Below: minimum direct gap and electron affinity for 9 films that contain mercury, as calculated with HSE06@PBE in GPAW 26.7.0. Geometry: relaxed with PBE prior to the calculations recorded here.

```
crystal,crystal structure,film,minimum direct gap (eV),electron affinity (eV)
Cd3Hg3Te2Se4(11-20),–,"7 Å, Se at the surface",1.32,4.58
Cd2HgSeS2(11-20),P3m1,8.6 Å,1.97,4.42
Zn2Cd2Hg2Te3Se3(010),–,"9 Å, Se at the surface",1.42,4.39
CdHgSeS(11-20),–,"8 Å, Se at the surface",1.76,4.34
ZnCdHgS3(11-20),P3m1,6.1 Å,2.46,4.09
CdHgTeS(11-20),–,"8 Å, Te at the surface",1.38,3.93
CdHgS2(11-20),P3m1,4.2 Å,2.73,3.84
Na2HgO2(100),I4/mmm,3.5 Å,3.18,1.30
Cs2HgO2(110),I4/mmm,6.4 Å,3.54,1.19
```

Of the crystals in the table, Cs2HgO2(110) had the largest minimum direct gap (3.54 eV) and Cd3Hg3Te2Se4(11-20) the smallest minimum direct gap (1.32 eV). Crystals with a larger electron affinity mostly had a smaller minimum direct gap. Against this tendency, the minimum direct gap of Cd2HgSeS2(11-20) (1.97 eV) was larger than that of CdHgTeS(11-20) (1.38 eV), even though Cd2HgSeS2(11-20) had the larger electron affinity (4.42 eV against 3.93 eV). Averaged over the 3 crystals that contain tellurium, the minimum direct gap was 1.37 eV, against 2.61 eV for the rest.